For this report, 11 films with (11-20) faces were studied. Their mean nearest-neighbour distance, band gap and electron affinity, as calculated with r2SCAN in the unnamed plane-wave code, are shown in the table.

\begin{tabular}{lrrrrr}
\hline
crystal & crystal structure & film & mean nearest-neighbour distance (Å) & band gap (eV) & electron affinity (eV) \\
\hline
GaIn2As3(11-20) & P3m1 & 10.7 Å & 2.53 & 1.1 & 4.0 \\
MgZnO2(11-20) & R3m & 4.8 Å & 1.89 & 2.5 & 3.2 \\
Li2SnN2(11-20) & P-3m1 & 9.8 Å & 2.06 & 1.1 & 3.4 \\
ScAlMgO4(11-20) & R3m & 6.5 Å & 1.88 & 4.3 & 1.7 \\
MgO(11-20) & wurtzite & 16.5 Å & 1.95 & 3.9 & 2.0 \\
ScZnAlO4(11-20) & R3m & 6.4 Å & 1.88 & 3.7 & 2.6 \\
GaAgBrN(11-20) & R3m & 8.3 Å & 2.09 & 0.9 & 5.5 \\
NaBiO3(11-20) & R-3 & 8.4 Å & 2.11 & 1.3 & 5.8 \\
RbBrO3(11-20) & R3m & 6.1 Å & 1.90 & 5.0 & 1.9 \\
BaNiO3(11-20) & P6\_3mc & 5.6 Å & 2.00 & 1.5 & 3.2 \\
GaBSb2(11-20) & R3m & 4.0 Å & 2.31 & 1.1 & 4.1 \\
\hline
\end{tabular}

As a rough trend, the mean nearest-neighbour distance is larger for crystals whose electron affinity is larger. MgZnO2(11-20) departs from this tendency: its electron affinity is larger than that of MgO(11-20) (3.2 eV against 2.0 eV), yet its mean nearest-neighbour distance is smaller (1.89 Å against 1.95 Å).